We calculated Debye temperature, mean nearest-neighbour distance and Young's modulus for 13 crystals of space group Pm that contain tin. The method was SevenNet-0 and the program was SevenNet. The results are collected in the table below.

| crystal | elastic Debye temperature (K) | mean nearest-neighbour distance (Å) | Young's modulus (GPa) |
|---|---|---|---|
| Si7SnC8 | 803.5 | 1.91 | 283.93 |
| SiGeSn2O8 | 621.9 | 1.92 | 265.10 |
| Si3Ge2SnN8 | 569.9 | 1.79 | 183.14 |
| GeSn2N4 | 344.7 | 1.96 | 98.10 |
| Hf2TiSnC2O2 | 279.7 | 2.12 | 93.07 |
| NiCu4AgSn2 | 217.0 | 2.64 | 64.65 |
| Zn2CdSnO4 | 254.7 | 2.06 | 57.37 |
| Cu5PdSn2 | 201.4 | 2.66 | 56.43 |
| Si3Ge8Sn6C3 | 223.8 | 2.30 | 50.55 |
| Cu3Ag9Sn4 | 143.1 | 2.84 | 33.02 |
| InAg7AuSn | 127.7 | 2.91 | 29.80 |
| NiAg2Sn | 136.3 | 2.67 | 29.22 |
| Zr2Sn2Te3SeS4 | 153.7 | 2.68 | 25.69 |

InAg7AuSn has the largest mean nearest-neighbour distance in the table, 2.91 Å. At the other end, Si3Ge2SnN8 has the smallest mean nearest-neighbour distance, 1.79 Å. Compare the columns for mean nearest-neighbour distance and Debye temperature. Where the mean nearest-neighbour distance is larger, the Debye temperature is mostly lower. Si7SnC8 and Si3Ge2SnN8 go against this tendency. Si7SnC8 has the larger mean nearest-neighbour distance of the two (1.91 Å and 1.79 Å), but its Debye temperature of 803.5 K is higher than that of Si3Ge2SnN8, which is 569.9 K. These results come from calculations alone. They do not show that all of the crystals can be made, and some have only ever existed on paper.